Results for point defects in crystals that contain oxygen: maximum gap near the Fermi level and maximum atomic spin moment

Below are maximum gap near the Fermi level and maximum atomic spin moment of 11 point defects in crystals that contain oxygen, all computed with PBE+D3(BJ) using VASP. All crystal structures had been relaxed with PBE before these calculations.

| crystal | crystal structure | defect | max. gap near the Fermi level (eV) | max. spin moment of an atom (μB) |
|---|---|---|---|---|
| CaCdH4O4 | – | H vacancy (site 2 of 2), sheet, cell of 19 atoms | 2.346 | 0.59 |
| AlGaO3 | R3c | Ga vacancy, cell of 39 atoms | 3.375 | 0.41 |
| ZnBeO2 | I-42d | Ag-doped, cell of 40 atoms | 1.822 | 0.32 |
| SiO2 | P6_322 | As-doped, cell of 36 atoms | 2.279 | 0.39 |
| BaBe3O4 | P-62c | Be vacancy (4-fold site), cell of 63 atoms | 4.212 | 0.27 |
| Bi4BrCl3O4 | Amm2 | Bi interstitial, cell of 25 atoms | 1.488 | 0.43 |
| GeO2 | I4_1/amd | Ge vacancy, cell of 29 atoms | 1.787 | 0.55 |
| SiGeO4 | C2 | 12.5% N | 1.762 | 0.53 |
| AlInO3 | R32 | 12.5% Cd | 2.043 | 0.11 |
| GaInO3 | R-3 | Ga vacancy, cell of 39 atoms | 1.256 | 0.41 |
| La2SnPbO6 | R-3 | In-doped, cell of 40 atoms | 1.558 | 0.32 |

The maximum gap near the Fermi level spans from 1.256 eV for the Ga vacancy in GaInO3 to 4.212 eV for the Be vacancy in BaBe3O4. Here the maximum atomic spin moment and the maximum gap near the Fermi level are not clearly related.